### Computed band gaps of selected crystals that contain hafnium

Calculated values of band gaps for 10 crystals that contain hafnium follow. Method: revPBE. Program: GPAW. All structures had been relaxed with r2SCAN prior to the calculations. The mean atomic mass requires no calculation beyond the formula.

| crystal | mean atomic mass (u) | band gap (eV) |
|---|---|---|
| HfTa3C4 (C2/m) | 96 | 0.00 |
| Hf2SnPb3O9 (Cm) | 83 | 3.08 |
| BaHf2SnO6 (Pmm2) | 71 | 3.26 |
| HfTiTa2Si8 (Pm) | 68 | 0.00 |
| BaCaHf2O6 (Pmm2) | 63 | 3.68 |
| YHf2TaO8 (I-4) | 63 | 3.94 |
| Zr3HfC4 (C2/m) | 63 | 0.00 |
| Hf2TaAlO8 (I-4) | 58 | 3.57 |
| Ba3HfTi2O9 (Amm2) | 55 | 2.18 |
| HfV3C4 (C2/m) | 47 | 0.00 |

Averaged over the 6 crystals that contain oxygen, the band gap is 3.29 eV. Averaged over the others, it is 0.00 eV. Across these crystals, the band gap does not follow the mean atomic mass in any clear way.